# Densities of states near the Fermi level across a set of crystals that contain platinum

Calculated with revTPSS in VASP 6.6.1, the densities of states near the Fermi level of 13 crystals that contain platinum are collected in the table below. Relaxation of the crystal structures had been done beforehand with r2SCAN. From the formula alone follows the mean atomic mass, which is therefore not a calculated quantity.

| crystal | DOS within 0.2 eV of the Fermi level (states/eV per atom) | mean atomic mass (u) |
|---|---|---|
| Li4Pt (Im-3m) | 0.222 | 44.57 |
| CoNiPtSi6 (P3m1) | 0.183 | 53.47 |
| Al3Cu2Pt (Fmm2) | 0.344 | 67.19 |
| Al3Pt (P4/mmm) | 0.326 | 69.01 |
| Cu6Pt (R-3m) | 0.329 | 82.34 |
| NiPt2RuSi4 (Pm) | 0.361 | 82.78 |
| Hf2NiPtSi4 (Pm) | 0.277 | 90.39 |
| CoPtSi (P6_3/mmc) | 0.563 | 94.03 |
| NiPt3Si3Ge (Pm) | 0.271 | 100.10 |
| CoPt3Si3Ge (Pm) | 0.286 | 100.13 |
| MnPtAs (P4_2/mmc) | 0.411 | 108.31 |
| YbPt5 (P6/mmm) | 0.586 | 191.41 |
| LuPt5 (P6/mmm) | 0.774 | 191.73 |

The highest density of states near the Fermi level in the table belongs to LuPt5 (0.774 states/eV per atom), the lowest to CoNiPtSi6 (0.183 states/eV per atom). Crystals with a higher mean atomic mass mostly have a higher density of states near the Fermi level as well. The tendency does not hold for NiPt3Si3Ge and Al3Cu2Pt. Of the two, NiPt3Si3Ge has the higher mean atomic mass (100.10 u against 67.19 u), while its density of states near the Fermi level is lower: 0.271 states/eV per atom against 0.344 states/eV per atom. The 4 crystals that contain nickel have a mean density of states near the Fermi level of 0.273 states/eV per atom, the others one of 0.427 states/eV per atom.